For 6 crystals of space group I-4, the minimum direct gap, formation energy and mean nearest-neighbour distance given here were calculated with AM05, using SIESTA.

\begin{tabular}{lrrr}
\hline
crystal & minimum direct gap (eV) & formation energy (eV/atom) & mean nearest-neighbour distance (Å) \\
\hline
LaYNb2O8 & 3.874 & -3.281 & 1.9660 \\
LaScNb2O8 & 3.448 & -3.189 & 1.9585 \\
ZrHfTiSiO8 & 3.431 & -3.358 & 1.8190 \\
In2CdTe4 & 0.863 & -0.328 & 2.8232 \\
ZrHfTiSiS8 & 0.527 & -1.219 & 2.3038 \\
ZrHfTiSiSe8 & 0.219 & -0.897 & 2.4569 \\
\hline
\end{tabular}

Among these crystals, In2CdTe4 has the largest mean nearest-neighbour distance, at 2.8232 Å, and ZrHfTiSiO8 the smallest, at 1.8190 Å. Where the mean nearest-neighbour distance is larger, the formation energy is mostly higher as well. For LaYNb2O8 (mean nearest-neighbour distance 1.9660 Å, formation energy -3.281 eV/atom) and LaScNb2O8 (mean nearest-neighbour distance 1.9585 Å, formation energy -3.189 eV/atom), the tendency fails: the larger mean nearest-neighbour distance belongs to LaYNb2O8, yet its formation energy is lower. For ZrHfTiSiO8 1.8190 Å, ZrHfTiSiS8 2.3038 Å, ZrHfTiSiSe8 2.4569 Å, where a single element moves down its group, the mean nearest-neighbour distance rises from each crystal to the next. Whether each of these crystals can actually be made is not decided by such calculations, and some exist only on paper.